Notes on crystals of space group I4/mmm that contain germanium: density, lattice parameter a and density of states near the Fermi level

We consider 10 crystals of space group I4/mmm that contain germanium. Their density, lattice parameter a and density of states near the Fermi level were computed in GPAW 26.7.0 at the r2SCAN level and are listed below. The mean atomic mass depends only on the formula. It is therefore not an outcome of the calculations.

| crystal | density (g/cm³) | a (Å) | mean atomic mass (u) | DOS within 0.2 eV of the Fermi level (states/eV per atom) |
|---|---|---|---|---|
| MoGe2 | 8.9 | 3.3159 | 80 | 0.2 |
| LaRh2Ge2 | 8.7 | 4.2003 | 98 | 0.5 |
| YRh2Ge2 | 8.4 | 4.1172 | 88 | 0.5 |
| SrRh2Ge2 | 7.6 | 4.2010 | 88 | 0.3 |
| SrPd2Ge2 | 7.4 | 4.4050 | 89 | 0.5 |
| CaPd2Ge2 | 7.0 | 4.2955 | 80 | 0.5 |
| TiGe2 | 6.7 | 3.3545 | 64 | 0.8 |
| SrCu2Ge2 | 6.5 | 4.2576 | 72 | 0.3 |
| SrCd2Ge2 | 6.4 | 4.5393 | 92 | 0.4 |
| SrZn2Ge2 | 6.0 | 4.3873 | 73 | 0.2 |

On the whole, the density is lower where the lattice parameter a is larger. This is a tendency, not a law. Not every pair follows this. SrRh2Ge2 has a lattice parameter a of 4.2010 Å, and TiGe2 one of 3.3545 Å. The density of SrRh2Ge2 is higher, however, at 7.6 g/cm³ compared with 6.7 g/cm³. Another exception appears when SrPd2Ge2 is compared with SrCu2Ge2. SrPd2Ge2 has a larger lattice parameter a (4.4050 Å against 4.2576 Å). Its density is still higher (7.4 g/cm³ against 6.5 g/cm³). At the top of the range lies SrCd2Ge2, with a lattice parameter a of 4.5393 Å. At the bottom lies MoGe2, with 3.3159 Å.